## Mean nearest-neighbour distance and minimum direct gap of crystals that contain aluminium

Below are the mean nearest-neighbour distance and minimum direct gap of 8 crystals that contain aluminium. They were calculated with VASP, using r2SCAN+D3(BJ).

| crystal | mean nearest-neighbour distance (Å) | minimum direct gap (eV) |
|---|---|---|
| AlB7As8 (Pmm2) | 1.964 | 0.73 |
| Al2PN (Pmc2_1) | 2.017 | 1.17 |
| Al2PN (P-6m2) | 2.094 | 1.66 |
| AlP (Pa-3) | 2.309 | 1.55 |
| AlSe (R3m) | 2.442 | 2.70 |
| Al8Te3Se3S2 (Pm) | 2.460 | 1.26 |
| AlIn3Se4 (P1) | 2.523 | 1.90 |
| AlGa2InSb4 (R3m) | 2.666 | 0.35 |

The minimum direct gap showed no clear dependence on mean nearest-neighbour distance across the table. A similar mean nearest-neighbour distance did not mean a similar minimum direct gap: AlSe and Al8Te3Se3S2 had 2.442 Å and 2.460 Å, yet 2.70 eV and 1.26 eV. Of all entries, the mean nearest-neighbour distance of AlGa2InSb4 was largest (2.666 Å), and that of AlB7As8 was smallest (1.964 Å).